**Crystals of space group I-42m: calculated band gaps**

The table below lists the band gaps of 8 crystals of space group I-42m, which I calculated with LDA in SIESTA 5.4.2. The crystal structures had been relaxed with PBEsol before these calculations. The mean atomic mass did not need a calculation and simply followed from the chemical formula.

| crystal | band gap (eV) | mean atomic mass (u) |
|---|---|---|
| Zr3HfO8 | 4.0 | 48.35 |
| SrCaZr2O6 | 3.7 | 40.61 |
| Zr3HfS8 | 0.7 | 59.05 |
| Zr3HfSe8 | 0.5 | 90.33 |
| Cu10Hg2Sb4S13 | 0.2 | 66.91 |
| Cu2ZnSnSe4 | 0.0 | 78.38 |
| Cu2HgSnSe4 | 0.0 | 95.28 |
| MgCu2SnSe4 | 0.0 | 73.25 |

Crystals with a larger band gap mostly had a lower mean atomic mass. Zr3HfSe8 and MgCu2SnSe4 did not fit this. The band gap of Zr3HfSe8 was larger (0.5 eV against 0.0 eV), but its mean atomic mass was higher, 90.33 u against 73.25 u.